**Shear modulus and bulk modulus of crystals of space group P3m1 that contain sulfur from calculation**

For 18 crystals of space group P3m1 that contain sulfur, the following table gives the shear modulus and bulk modulus. These values come from calculations with PET-MAD-S 1.6, carried out in UPET 0.3.1.

```
crystal      shear modulus (GPa)  bulk modulus (GPa)
ZnPbSeS                       10                20.7
Mg2TeS                        17                43.9
Cd4Te2SeS                     15                44.0
Hg3TeSeS                      13                44.1
ZnHg2Te2S                     13                45.0
Mg4TeSe2S                     17                45.9
Mg2Hg4Te3S3                   14                46.0
Cd4TeSe2S                     15                46.9
Hg4TeS3                       14                48.7
Zn3HgTe2S2                    23                54.1
Cd2SeS                        15                54.2
MgPbSeS                       31                54.9
CdPbSeS                       22                59.9
MgZn2SeS2                     27                64.1
Zn2SeS                        32                67.5
GaCuSeS                       26                69.3
Zn2Be2SeS3                    43                78.1
Cu6TeSeS4                     18                83.7
```

- On the whole, the shear modulus and the bulk modulus rise together: where the shear modulus is higher, the bulk modulus is mostly higher too, with some exceptions.
- Mg2TeS and Mg2Hg4Te3S3 run against this tendency. Mg2TeS has the higher shear modulus (17 GPa against 14 GPa), while its bulk modulus of 43.9 GPa is lower than the 46.0 GPa of Mg2Hg4Te3S3.
- Zn2Be2SeS3 stands out with a shear modulus of 43 GPa, the highest in the table, while the shear modulus of ZnPbSeS, at 10 GPa, is the lowest.